Calculated band gaps for crystals that contain aluminium

Let us work through a set of 10 crystals that contain aluminium. Their band gaps were calculated with CP2K 2026.2 at the LDA level and are listed below. All crystal structures were first relaxed with r2SCAN, and the calculations were then done on those structures. One column is different: the mean atomic mass is simply taken from the formula of each crystal.

```
crystal    structure  band gap (eV)  mean atomic mass (u)
VAlMoGe3          Cm           0.00                 65.29
AlCu            C2/m           0.00                 45.26
AlCu3       P6_3/mmc           0.00                 54.41
AlNi       CsCl type           0.00                 42.84
LaScAl4         Pmma           0.00                 48.63
Sc6AlGaN8         C2           0.38                 29.91
YScAl2N4        Pmmm           0.60                 30.48
Al6AsP5           Cm           1.47                 32.64
Al6GaP7           Cm           1.51                 32.03
Al4CO4        Cmc2_1           3.92                 20.44
```

Comparing the columns, crystals with a larger band gap mostly have a lower mean atomic mass. Compare Al6AsP5 and Sc6AlGaN8. Al6AsP5 has the larger band gap, 1.47 eV against 0.38 eV. But its mean atomic mass, 32.64 u, is higher than the 29.91 u of Sc6AlGaN8.